The table below lists the elastic constant C44, elastic constant C13 and Debye temperature of 15 crystals of four elements, all calculated with MACE-MPA-0 in MACE.

| crystal | structure | C44 (GPa) | C13 (GPa) | elastic Debye temperature (K) |
|---|---|---|---|---|
| TaNbV2C4 | P4/mmm | 144.3 | 139 | 703 |
| ScTaSi2O8 | I-4m2 | 86.8 | 135 | 641 |
| Zn2GaPN4 | I-4 | 139.6 | 130 | 599 |
| Sr2HfTiO6 | P4/m | 99.4 | 105 | 560 |
| Sc2TiInO6 | R3 | 62.2 | 108 | 523 |
| AlB2AsP2 | P3m1 | 43.8 | 60 | 515 |
| NbAlPb2O6 | P4/mmm | 98.3 | 114 | 473 |
| Al3Ga2AsP4 | R3m | 36.7 | 50 | 428 |
| NaLaRu2O6 | P4/mmm | 41.3 | 141 | 403 |
| CoNi2RuSi8 | R-3m | 45.0 | 140 | 391 |
| BaSc2B2O7 | R32 | 9.1 | 53 | 336 |
| V4GeSnC4 | P3m1 | 34.2 | 87 | 335 |
| ScCrAu2O4 | P-3m1 | 30.2 | 90 | 327 |
| Be2GeSnSb4 | I-4 | 32.9 | 48 | 239 |
| Cd2Hg2SeS3 | P3m1 | 11.5 | 32 | 166 |

The highest Debye temperature in the table belongs to TaNbV2C4 (703 K), and the lowest to Cd2Hg2SeS3 (166 K). The elastic constant C44 and the Debye temperature broadly move together here, with a higher elastic constant C44 typically paired with a higher Debye temperature. The tendency does not hold for Be2GeSnSb4 and BaSc2B2O7. Although the elastic constant C44 of Be2GeSnSb4 is higher (32.9 GPa against 9.1 GPa), its Debye temperature is lower than that of BaSc2B2O7 (239 K against 336 K).